Films with (10-10) faces: work function and surface energy from calculations

Let's start with the table. It holds the work function and surface energy of 6 films with (10-10) faces, all computed with r2SCAN+D3(BJ)-ATM in the unnamed plane-wave code.

```
crystal          crystal structure    film  work function (eV)  surface energy (J/m²)
CuPd3Sn4(10-10)              P-3m1  10.7 Å                4.36                  1.166
Ru2B3(10-10)              P6_3/mmc  10.0 Å                5.01                  2.880
Al3Pt2(10-10)                P-3m1   7.3 Å                4.75                  2.242
MoN(10-10)                P6_3/mmc   7.4 Å                4.77                  2.563
Ir3W(10-10)               P6_3/mmc  14.3 Å                5.08                  3.475
NbS(10-10)               NiAs type  14.1 Å                4.15                  1.162
```

Whichever of the two you sort by, work function or surface energy, the sequence of crystals is the same. The surface energy spans from 1.162 J/m² for NbS(10-10) up to 3.475 J/m² for Ir3W(10-10).